### Maximum atomic spin moment and formation energy computed for crystals of three elements

The table below lists the maximum atomic spin moment and formation energy of 9 crystals of three elements, calculated with PBE in VASP. The mean atomic mass is not a result of the calculations. It follows directly from the chemical formula.

```json
[
  {"crystal": "Y5Mn2Fe8", "structure": "I4_1/a", "max. spin moment of an atom (μB)": 1.88, "formation energy (eV/atom)": -0.02, "mean atomic mass (u)": 66.7},
  {"crystal": "MnFe4Ni11", "structure": "Cm", "max. spin moment of an atom (μB)": 3.14, "formation energy (eV/atom)": -0.05, "mean atomic mass (u)": 57.7},
  {"crystal": "CuAuO2", "structure": "R-3m", "max. spin moment of an atom (μB)": 0.53, "formation energy (eV/atom)": -0.05, "mean atomic mass (u)": 73.1},
  {"crystal": "FeRuSb4", "structure": "P2/m", "max. spin moment of an atom (μB)": 0.99, "formation energy (eV/atom)": -0.13, "mean atomic mass (u)": 107.3},
  {"crystal": "La2MnSn4", "structure": "Cmmm", "max. spin moment of an atom (μB)": 3.88, "formation energy (eV/atom)": -0.33, "mean atomic mass (u)": 115.4},
  {"crystal": "Ta5VB4", "structure": "P-3m1", "max. spin moment of an atom (μB)": 0.00, "formation energy (eV/atom)": -0.43, "mean atomic mass (u)": 99.9},
  {"crystal": "BaNiGe", "structure": "Pnma", "max. spin moment of an atom (μB)": 0.00, "formation energy (eV/atom)": -0.50, "mean atomic mass (u)": 89.6},
  {"crystal": "V11CrB8", "structure": "P2/m", "max. spin moment of an atom (μB)": 0.00, "formation energy (eV/atom)": -0.72, "mean atomic mass (u)": 34.9},
  {"crystal": "MnMoO4", "structure": "P2/c", "max. spin moment of an atom (μB)": 4.27, "formation energy (eV/atom)": -1.88, "mean atomic mass (u)": 35.8}
]
```

The formation energy and the maximum atomic spin moment show no clear relation in this table. Averaged over the 4 crystals that contain manganese, the maximum atomic spin moment is 3.29 μB, compared with 0.30 μB for the remaining crystals.